Crystals of three elements: minimum direct gaps

For 13 crystals of three elements, we collect here the minimum direct gaps as obtained from LDA calculations carried out in PySCF. The structures used here had previously been relaxed with r2SCAN. The mean atomic mass simply reflects the formula of each crystal and is not a calculated result.

| crystal | minimum direct gap (eV) | mean atomic mass (u) |
|---|---|---|
| K2SnI6 (P4/mnc) | 0.51 | 106.5 |
| Ag3PSe4 (Pmn2_1) | 0.34 | 83.8 |
| HfPdSn (half-Heusler) | 1.35 | 134.5 |
| Cs2PtI6 (Fm-3m) | 0.43 | 135.8 |
| ZnSnP2 (P-4m2) | 0.48 | 61.5 |
| Cs2SnCl6 (Fm-3m) | 2.45 | 66.4 |
| CsPbI3 (Cmcm) | 2.23 | 144.2 |
| IrSbSe (P2_13) | 1.55 | 131.0 |
| Li2HfN2 (P-3m1) | 2.65 | 44.1 |
| Li2TiN2 (P-3m1) | 1.45 | 18.0 |
| CsPbI3 (Pnma) | 2.36 | 144.2 |
| GaTlTe2 (I4/mcm) | 0.40 | 132.3 |
| CsPbI3 (P4/mbm) | 1.32 | 144.2 |

There is no evident connection here between the minimum direct gap and the mean atomic mass. The minimum direct gap ranges from 0.34 eV for Ag3PSe4 to 2.65 eV for Li2HfN2.